For 14 crystals of space group Pmmm, the table gives formation energies as calculated with PBEsol in GPAW. The mean atomic mass is not a result of the calculations but follows directly from the formula.

| crystal | mean atomic mass (u) | formation energy (eV/atom) |
|---|---|---|
| Ni7PdPtRu3 | 85 | 0.167 |
| GaPtRe2 | 159 | 0.148 |
| GaInNi4Sn2 | 82 | -0.174 |
| CaZn2BiP | 82 | -0.367 |
| Hf3Al5 | 84 | -0.404 |
| Pd2Pt2GeSn | 132 | -0.420 |
| Al8Co3Ru5 | 56 | -0.606 |
| LiYAgP2 | 53 | -0.747 |
| Ta2NbVS8 | 64 | -0.924 |
| ScInN2 | 47 | -0.932 |
| CdSnH3F3 | 36 | -0.935 |
| W2SiGeO8 | 50 | -1.979 |
| TiNbW2O8 | 53 | -2.357 |
| HfSi2SnO8 | 40 | -2.536 |

Looking at the formation energy alone, the range runs from -2.536 eV/atom for HfSi2SnO8 to 0.167 eV/atom for Ni7PdPtRu3. A tendency is clear: where the formation energy is higher, the mean atomic mass is mostly higher too. GaInNi4Sn2 runs against this: its formation energy is higher than that of Pd2Pt2GeSn (-0.174 eV/atom against -0.420 eV/atom), yet its mean atomic mass, 82 u, is lower than the 132 u of Pd2Pt2GeSn. Taking the 3 crystals that contain oxygen as one group, their mean formation energy is -2.291 eV/atom, against -0.472 eV/atom for the rest.